# Crystals of space group P6_3/m: formation energy, minimum optical phonon frequency and lattice parameter c

For 8 crystals of space group P6_3/m, we calculated the formation energy, minimum optical phonon frequency and lattice parameter c with PET-OMAD-S in UPET, and the results are collected in the table below.

| crystal | formation energy (eV/atom) | min. optical phonon at Γ (cm⁻¹) | c (Å) |
|---|---|---|---|
| InMo3Te3 | −0.2102 | 36.3 | 4.548 |
| InMo3Se3 | −0.4380 | 39.4 | 4.478 |
| InMo3S3 | −0.5619 | 43.2 | 4.436 |
| LaCl3 | −2.0084 | 62.5 | 4.382 |
| Si3Sb4 | 0.3884 | −32.4 | 4.170 |
| Sn3P4 | 0.2510 | −107.0 | 4.024 |
| Sn3N4 | 0.1999 | −267.3 | 3.435 |
| Si3N4 | −1.2532 | 172.5 | 2.913 |

- The formation energy ranges from −2.0084 eV/atom for LaCl3 to 0.3884 eV/atom for Si3Sb4.
- A higher minimum optical phonon frequency mostly goes together with a lower formation energy.
- For Si3Sb4 and Sn3N4, the trend does not hold: the minimum optical phonon frequency is −32.4 cm⁻¹ for Si3Sb4 and −267.3 cm⁻¹ for Sn3N4, whereas the formation energy is 0.3884 eV/atom and 0.1999 eV/atom, respectively, so the formation energy of Si3Sb4 is higher.
- Down the group, the formation energy increases monotonically (InMo3S3 −0.5619 eV/atom, InMo3Se3 −0.4380 eV/atom, InMo3Te3 −0.2102 eV/atom).

Where a frequency in the table is negative, it represents an imaginary mode, and the structure cannot be regarded as stable in this form.